Using SIESTA with PBEsol, I obtained surface energy, density of states near the Fermi level and work function for 9 films with (100) faces. These are listed in the table.

\begin{tabular}{lrrrrr}
\hline
crystal & crystal structure & film & surface energy (J/m²) & DOS within 0.2 eV of the Fermi level (states/eV per atom) & work function (eV) \\
\hline
KNi2Se2(100) & I4/mmm & 3.9 Å & 0.57 & 0.87 & 4.22 \\
TiNbO4(100) & Cmmm & 13.2 Å & 0.82 & 0.45 & 4.79 \\
V2SeS(100) & Pmmn & 6.4 Å & 1.24 & 1.14 & 4.17 \\
NiCu3Ag2(100) & C2/m & 4.0 Å & 1.75 & 0.48 & 4.41 \\
NiPtSiGe(100) & Pmn2\_1 & 7.0 Å & 1.78 & 0.47 & 4.71 \\
PdPtSi2(100) & Pmn2\_1 & 10.6 Å & 1.80 & 0.33 & 4.82 \\
PdSi(100) & Pnma & 8.3 Å & 1.91 & 0.37 & 4.86 \\
Al5Cu3Ru2(100) & C2/m & 18.2 Å & 2.46 & 0.42 & 4.44 \\
Fe2Co(100) & Fmmm & 7.0 Å & 3.18 & 0.96 & 3.63 \\
\hline
\end{tabular}

In most cases a higher density of states near the Fermi level goes along with a smaller work function. TiNbO4(100) and Al5Cu3Ru2(100) are an exception. TiNbO4(100) has the higher density of states near the Fermi level (0.45 states/eV per atom against 0.42 states/eV per atom). Yet its work function is larger, at 4.79 eV against 4.44 eV. I find the largest work function for PdSi(100) (4.86 eV) and the smallest for Fe2Co(100) (3.63 eV). I separated the 3 crystals that contain silicon from the rest. Their mean work function is 4.80 eV, that of the rest 4.28 eV.